# Volume per atom, formation energy and density of crystals of three elements

Calculated volume per atom, formation energy and density for 11 crystals of three elements (PBEsol, VASP). The column of mean atomic mass was worked out from the formulae, not calculated.

| crystal | volume per atom (Å³) | formation energy (eV/atom) | mean atomic mass (u) | density (g/cm³) |
|---|---|---|---|---|
| PtIrO4 (Cmmm) | 10.764 | −0.7160 | 75 | 11.6 |
| Fe2Co3Pt (P-3m1) | 11.607 | −0.0246 | 81 | 11.5 |
| Fe2Ni5Pt (P4/mmm) | 11.284 | −0.1076 | 75 | 11.0 |
| LaCoPb2 (Cmcm) | 24.520 | −0.2318 | 153 | 10.4 |
| VCdBi2 (R-3m) | 24.003 | 0.2837 | 145 | 10.1 |
| GdAlO3 (C2/m) | 12.889 | −3.3067 | 46 | 6.0 |
| AlAuS2 (I-42d) | 20.404 | −0.6018 | 72 | 5.9 |
| TaPO5 (C2/m) | 12.847 | −2.5345 | 42 | 5.4 |
| In3As2P (Cmc2_1) | 27.261 | −0.1874 | 88 | 5.3 |
| Ge2SeS (P4/nmm) | 20.296 | −0.2454 | 64 | 5.2 |
| NaNO2 (Imm2) | 13.264 | −0.9647 | 17 | 2.2 |

In crystals whose mean atomic mass is higher, the formation energy is mostly higher. LaCoPb2 goes against this: its mean atomic mass is higher than that of Fe2Co3Pt (153 u against 81 u), yet its formation energy of −0.2318 eV/atom is lower than the −0.0246 eV/atom of Fe2Co3Pt.

PtIrO4 and Ge2SeS likewise break the pattern. Although the mean atomic mass of PtIrO4 is higher (75 u against 64 u), its formation energy is lower (−0.7160 eV/atom against −0.2454 eV/atom). The highest formation energy in the table is that of VCdBi2 (0.2837 eV/atom), the lowest that of GdAlO3 (−3.3067 eV/atom). Averaged over the 4 crystals that contain oxygen, the formation energy is −1.8805 eV/atom. The remaining crystals average −0.1593 eV/atom.